### Computed band gaps for crystals that contain gallium

This table gives calculated band gaps for 8 crystals that contain gallium. The calculations used LDA and were run in VASP 6.6.1. The crystal structures were relaxed beforehand with PBE+D3(BJ). Unlike the other columns, the mean atomic mass needs no calculation. The formula gives it.

```
crystal             mean atomic mass (u)  band gap (eV)
GaS (P6_3/mmc)                      50.9            1.4
Al2GaIn3Se3S3 (Cm)                  66.8            0.8
Ga4TeSeS2 (P3m1)                    68.7            0.0
Ga8Se7S (Cm)                        71.4            0.7
GaSbSe2S (Pm)                       76.3            0.5
Ga2TeSe (P-6m2)                     86.5            0.0
GaIn3Se4 (Cm)                       91.3            0.2
GaTlTeSe (P3m1)                    120.2            0.0
```

Ordering the crystals by rising mean atomic mass puts them roughly in order of falling band gap. GaSbSe2S and Ga4TeSeS2 run the other way. The mean atomic mass of GaSbSe2S, at 76.3 u, is higher than the 68.7 u of Ga4TeSeS2, yet the band gap of GaSbSe2S is larger, at 0.5 eV against 0.0 eV. In the table, 3 crystals contain tellurium. Their mean band gap is 0.0 eV, compared with 0.7 eV for the rest.